The table lists the minimum direct gap, mean nearest-neighbour distance, density and formation energy of 12 crystals that contain silicon, as calculated with PBE in Quantum ESPRESSO 7.5.

```
crystal	minimum direct gap (eV)	mean nearest-neighbour distance (Å)	density (g/cm³)	formation energy (eV/atom)
SiGe3 (R3m)	0.2	2.4420	4.5	0.0179
Si5Ge (Imm2)	1.1	2.3737	2.8	0.0100
HfSi7C8 (P3m1)	1.1	1.9143	4.4	-0.1791
TiSi4C5 (I-4m2)	1.0	1.9129	3.3	-0.1815
Mg2SiGeN4 (Pc)	3.5	1.8710	3.7	-0.8662
Ti2SiN4 (I-42d)	1.2	1.7909	3.9	-1.1526
Zr2SiN4 (I-42d)	1.6	1.8485	4.9	-1.3197
Hf2SiN4 (I-42d)	1.8	1.8491	8.3	-1.3933
SiGeSn2O8 (I-4)	1.3	1.7913	6.2	-1.7101
Li4SiCO6 (C2)	3.7	1.6219	2.1	-2.0301
SiGeO4 (Cc)	4.3	1.6515	2.8	-2.1790
Y2Si2O7 (C2/m)	4.9	1.7533	3.9	-3.2169
```

The minimum direct gap is mostly smaller where the formation energy is higher. Against this trend, the minimum direct gap of Mg2SiGeN4 (3.5 eV) is larger than that of SiGeSn2O8 (1.3 eV), even though the formation energy of Mg2SiGeN4 (-0.8662 eV/atom) is higher than that of SiGeSn2O8 (-1.7101 eV/atom).